# The mean nearest-neighbour distance, formation energy and density of states near the Fermi level of some crystals that contain tantalum

This table covers 10 crystals that contain tantalum. For each one it gives the mean nearest-neighbour distance, formation energy and density of states near the Fermi level. We calculated these with r2SCAN, using the unnamed code.

```
crystal,structure,mean nearest-neighbour distance (Å),formation energy (eV/atom),DOS within 0.2 eV of the Fermi level (states/eV per atom)
TaNb2W5,I4/mmm,2.78,-0.0696,0.46
TiTaMo2,Heusler,2.76,-0.1086,1.18
TaNbAl6,C2/m,2.71,-0.4294,0.12
Ta2Al3,P4/m,2.70,-0.2869,0.40
Ta2Al5Cu,P4/mmm,2.69,-0.2287,0.48
TaWGe,P4/nmm,2.64,-0.0387,0.62
Ta2Nb3P5,C2/m,2.49,-0.6404,0.61
Ta3SiGe4,P-43m,2.46,0.8532,0.69
TaMoN2,Pmma,2.18,-0.7740,0.44
TaV2N3,R32,2.10,-1.3290,0.08
```

In most cases, a higher formation energy goes with a higher density of states near the Fermi level. There may be exceptions. TaNb2W5 and Ta2Nb3P5 go against this trend. The formation energy of TaNb2W5 is higher (-0.0696 eV/atom against -0.6404 eV/atom). But its density of states near the Fermi level is lower (0.46 states/eV per atom against 0.61 states/eV per atom).